For 12 single layers, the table reports energy above the bulk and net spin moment per atom. All entries come from rev-vdW-DF2 calculations run in VASP 6.6.1.

| crystal | energy above the bulk (J/m²) | net moment per atom (μB) |
|---|---|---|
| FeCl2 | 0.24 | 1.333 |
| MnBi2Te2Se2 | 0.34 | 0.714 |
| CrBiS2Br2 | 0.23 | 0.500 |
| MnInPCl | 0.39 | 0.686 |
| CrPCl | 0.37 | 0.667 |
| CoI2O8 | 0.23 | 0.051 |
| CrAsBr | 0.37 | 0.667 |
| FeBr2 | 0.24 | 1.333 |
| TiCrTe4 | 0.41 | 0.428 |
| FeI2 | 0.25 | 1.333 |
| Cr2TeSe2 | 0.39 | 1.200 |
| Cr3AlCl4O4 | 0.22 | 0.750 |

In this set, knowing the net spin moment per atom of a crystal says little about its energy above the bulk.